## Ionisation energy, electron affinity and minimum direct gap in films with (11-20) faces that contain selenium, calculated values

Each row gives one of 9 films with (11-20) faces that contain selenium, with the ionisation energy, electron affinity and minimum direct gap calculated with LAK in VASP. Before these calculations, the structures had been relaxed with PBEsol.

```
crystal	crystal structure	film	ionisation energy (eV)	electron affinity (eV)	minimum direct gap (eV)
Sn2SeS(11-20)	R-3m	8.3 Å	4.61	3.53	1.16
ZnCdSeS(11-20)	P3m1	8.1 Å	6.35	3.66	2.68
YHSe(11-20)	P-6m2	9.5 Å	5.09	2.97	2.13
Pb2SeS(11-20)	R-3m	8.5 Å	4.82	3.20	1.67
Mg2TeSe(11-20)	–	9 Å, Se at the surface	6.43	2.94	3.50
CdHgTeSe(11-20)	–	9 Å, Se at the surface	5.53	4.47	1.06
CdPbTeSe(11-20)	P3m1	6.9 Å	5.13	3.23	2.13
ZnHg4Se5(11-20)	R3m	6.4 Å	5.57	4.37	1.20
Pb3SeS2(11-20)	P-3m1	4.2 Å	4.92	2.92	2.15
```

Mg2TeSe(11-20) has the largest minimum direct gap in the table (3.50 eV). The smallest belongs to CdHgTeSe(11-20) (1.06 eV). The electron affinity mostly falls as the minimum direct gap rises across the table. ZnCdSeS(11-20) has a larger minimum direct gap than Pb2SeS(11-20) (2.68 eV against 1.67 eV). Its electron affinity, at 3.66 eV, is nevertheless larger than the 3.20 eV of Pb2SeS(11-20).